Calculated values of band gap, density and volume per atom for 15 crystals that contain selenium are collected in the table. The calculations used PBE+D3(BJ) in SIESTA. Only the formula is needed for the mean atomic mass, so this column is not a calculated result.

```
crystal,mean atomic mass (u),band gap (eV),density (g/cm³),volume per atom (Å³)
Mg7PbTe2Se6 (Amm2),69.15,1.976,3.872,29.65
Mg4CdSe5 (R3m),60.45,1.818,3.711,27.05
ZnGa2Se4 (I-4),74.39,1.487,5.099,24.22
Zn3CdSe4 (P-43m),78.05,1.238,5.409,23.96
MgZnCd2Se4 (Pm),78.80,1.110,4.846,27.00
Zn10TeSe8S (Cm),72.26,1.106,5.265,22.79
Bi2Se3 (Pnma),130.97,0.835,7.693,28.27
Cd3TeSeS (Cc),95.98,0.625,5.378,29.64
CdSe (P3_221),95.69,0.570,6.764,23.49
GaInSeS (P-6m2),73.89,0.535,4.835,25.38
Hg4TeSe3 (P-43m),145.86,0.000,7.823,30.96
Hg2TeSe (P3m1),151.94,0.000,7.732,32.63
Hg2TeSe (P-4m2),151.94,0.000,7.811,32.30
HgSe (wurtzite),139.78,0.000,7.763,29.90
CdHgTeSe (R3m),129.89,0.000,6.723,32.08
```

A tendency is clear: where the density is higher, the mean atomic mass is mostly higher too. Against the trend, the mean atomic mass of Zn10TeSe8S (72.26 u) is lower than that of MgZnCd2Se4 (78.80 u), even though the density of Zn10TeSe8S is higher, 5.265 g/cm³ against 4.846 g/cm³. Comparing volumes per atom, 27.00 Å³ for MgZnCd2Se4 and 22.79 Å³ for Zn10TeSe8S, shows why MgZnCd2Se4 is the less dense crystal despite its heavier atoms. Density is mean atomic mass divided by volume per atom, and here the volume difference wins.